Below are the formation energy, volume per atom, effective hole mass and effective electron mass of 17 crystals that contain lead. Each value comes from an r2SCAN+rVV10 calculation carried out in the unnamed plane-wave code.

| crystal | structure | formation energy (eV/atom) | volume per atom (Å³) | hole mass (mₑ) | electron mass (mₑ) |
|---|---|---|---|---|---|
| SnPb2I6 | P-3m1 | −0.937 | 41.77 | 3.12 | 0.371 |
| SnPbF4 | P4/nmm | −2.531 | 15.62 | 2.25 | 0.646 |
| BaCaWPbO6 | I-4 | −2.669 | 14.29 | 1.37 | 0.879 |
| HfAl2PbO6 | R32 | −2.846 | 10.34 | 1.26 | 0.950 |
| SnPbBr4 | P4/nmm | −0.997 | 30.29 | 1.11 | 0.333 |
| La2ZrPbO6 | R-3 | −3.168 | 16.11 | 0.87 | 1.666 |
| SrCu4PbO4 | I-4m2 | −1.144 | 14.51 | 0.85 | 0.710 |
| PbSbS2Br | C2/m | −0.687 | 28.19 | 0.82 | 0.351 |
| Ba2Ti3PbO9 | P-3m1 | −3.194 | 12.45 | 0.82 | 0.654 |
| WPbSe4 | I4_1/a | −0.295 | 28.64 | 0.73 | 3.191 |
| ZnPbTe2 | P6_3mc | −0.406 | 32.62 | 0.68 | 0.226 |
| NbPb2BiO6 | Amm2 | −1.820 | 16.52 | 0.63 | 0.561 |
| ZnPbS2 | P6_3mc | −0.756 | 23.69 | 0.62 | 0.330 |
| TiSnPb2O6 | P4mm | −2.130 | 13.08 | 0.61 | 0.494 |
| ZrGePb2O6 | Amm2 | −2.189 | 13.52 | 0.54 | 0.391 |
| Sr3PbO4 | I4mm | −2.405 | 16.89 | 0.43 | 0.707 |
| Sr3PbO4 | Amm2 | −2.595 | 17.17 | 0.31 | 0.885 |

The highest formation energy belongs to WPbSe4 (−0.295 eV/atom) and the lowest to Ba2Ti3PbO9 (−3.194 eV/atom). On the whole, the volume per atom is larger where the formation energy is higher, although the rule is not strict. One exception is SrCu4PbO4, which has a higher formation energy than Sr3PbO4 (Amm2) (−1.144 eV/atom against −2.595 eV/atom) but a smaller volume per atom (14.51 Å³ against 17.17 Å³). The 10 crystals that contain oxygen have a mean formation energy of −2.416 eV/atom, against −0.944 eV/atom for the others.